## The surface energy and mean nearest-neighbour distance of films that contain nitrogen from calculation

For 14 films that contain nitrogen, the table gives the surface energy and mean nearest-neighbour distance as calculated with PET-OMat-S in UPET 0.3.1.

| crystal | crystal structure | film | surface energy (J/m²) | mean nearest-neighbour distance (Å) |
|---|---|---|---|---|
| Nb2AlN3(100) | C2/m | 4.7 Å | 2.563 | 2.0869 |
| Ti2N(001) | rutile | 7.5 Å | 2.554 | 2.0067 |
| AlN(110) | zinc blende | 9.2 Å | 2.293 | 1.8565 |
| ScAlN2(11-20) | R-3m | 6.1 Å | 2.291 | 1.9374 |
| Al2InN3(11-20) | P3m1 | 6.5 Å | 1.553 | 1.8823 |
| InAlN2(11-20) | P3m1 | 8.3 Å | 1.333 | 1.9307 |
| ScN(001) | rock salt | 13.6 Å | 1.165 | 2.2109 |
| ThN(001) | rock salt | 15.4 Å | 0.949 | 2.4970 |
| Y2Sc3N5(010) | Immm | 4.7 Å | 0.940 | 2.1719 |
| AlBPN(010) | Cm | 4.6 Å | 0.914 | 1.7067 |
| ScBN2(001) | C2/m | 4.9 Å | 0.390 | 1.6646 |
| GaInSbN(11-20) | R3m | 5.8 Å | 0.377 | 2.1592 |
| In2PN(11-20) | P3m1 | 3.9 Å | 0.368 | 2.1743 |
| AlGaAsN(11-20) | P3m1 | 3.5 Å | 0.041 | 1.9788 |

The mean nearest-neighbour distance and the surface energy show no clear relation in this table.